**A table of change in volume per atom and maximum atomic spin moment for nickel-doped crystals that contain sulfur**

The table below lists 8 nickel-doped crystals that contain sulfur with their change in volume per atom and maximum atomic spin moment, all of them calculated with PBEsol in the unnamed plane-wave code.

| crystal | crystal structure | defect | change in volume (%) | max. spin moment of an atom (μB) |
|---|---|---|---|---|
| CdS | wurtzite | Ni-doped, cell of 36 atoms | -2.14 | 1.200 |
| Fe2TeSO8F2 | C2 | Ni-doped, cell of 28 atoms | -1.40 | 3.673 |
| MnCu2SnS4 | I-42m | Ni-doped, cell of 32 atoms | -0.95 | 3.655 |
| ZnS | P6_3mc | Ni-doped, cell of 36 atoms | -0.81 | 1.170 |
| PbS | rock salt | Ni-doped, cell of 32 atoms | -0.75 | 0.977 |
| Sr2CoCu2S2O2 | I4/mmm | Ni-doped, cell of 36 atoms | -0.41 | 1.774 |
| CuInS2 | P-4m2 | Ni-doped, cell of 32 atoms | -0.41 | 0.604 |
| In2Cu2SeS3 | C2 | Ni-doped, cell of 32 atoms | -0.40 | 0.622 |

Of all the crystals here, the maximum atomic spin moment is largest for Ni-doped Fe2TeSO8F2 (3.673 μB) and smallest for Ni-doped CuInS2 (0.604 μB). On the whole, the larger the maximum atomic spin moment, the smaller the change in volume per atom, as a rule rather than without fail. Compare Ni-doped MnCu2SnS4 with Ni-doped CdS. The maximum atomic spin moment is larger for Ni-doped MnCu2SnS4 (3.655 μB against 1.200 μB), but the change in volume per atom of Ni-doped MnCu2SnS4 is larger (-0.95 % against -2.14 %).